Calculated maximum zone-centre phonon frequency without LO shift and volume per atom of crystals of three elements

The following table reports calculated maximum zone-centre phonon frequency without LO shift and volume per atom for 11 crystals of three elements. The calculations were made with MACE-MPA-0, and MACE 0.3.16 was used throughout. The column of mean atomic mass is derived from the chemical formulae rather than from the calculations.

| crystal | structure | max. phonon at Γ, no LO shift (cm⁻¹) | mean atomic mass (u) | volume per atom (Å³) |
|---|---|---|---|---|
| CrCoO3 | R32 | 557 | 32 | 9.718 |
| TiRu3O8 | C2/m | 635 | 40 | 10.919 |
| ZnSnO3 | Cm | 649 | 46 | 13.108 |
| HfTiSi4 | Amm2 | 408 | 56 | 15.229 |
| Mn2CoNi2 | I4mm | 254 | 57 | 10.953 |
| Al4CoIr | Cmmm | 384 | 60 | 15.989 |
| Na2AgSn | P6_3/mmc | 164 | 68 | 26.317 |
| ZrTiGe | I4/mmm | 235 | 71 | 18.472 |
| HfSnS4 | P-4m2 | 302 | 71 | 22.086 |
| TaNbSe5 | Pm | 208 | 96 | 28.251 |
| Pt3Sb2Se2 | I2_13 | 210 | 141 | 21.805 |

As a rule, the maximum zone-centre phonon frequency without LO shift and the mean atomic mass move in opposite directions in this table, although individual crystals may depart from this. The tendency does not hold for ZnSnO3 and CrCoO3. With a maximum zone-centre phonon frequency without LO shift of 649 cm⁻¹, ZnSnO3 lies above CrCoO3 at 557 cm⁻¹, yet the mean atomic mass of ZnSnO3 is higher, with 46 u against 32 u. The same irregularity appears in the comparison of Pt3Sb2Se2 with Na2AgSn. Here the maximum zone-centre phonon frequency without LO shift of Pt3Sb2Se2 (210 cm⁻¹) is higher than that of Na2AgSn (164 cm⁻¹), and yet the mean atomic mass of Pt3Sb2Se2 is higher, 141 u against 68 u. At the upper end of the range in maximum zone-centre phonon frequency without LO shift stands ZnSnO3, with 649 cm⁻¹. At the lower end stands Na2AgSn, with 164 cm⁻¹. Of the crystals listed, 3 contain oxygen. Their mean maximum zone-centre phonon frequency without LO shift is 614 cm⁻¹, compared with 271 cm⁻¹ for the others.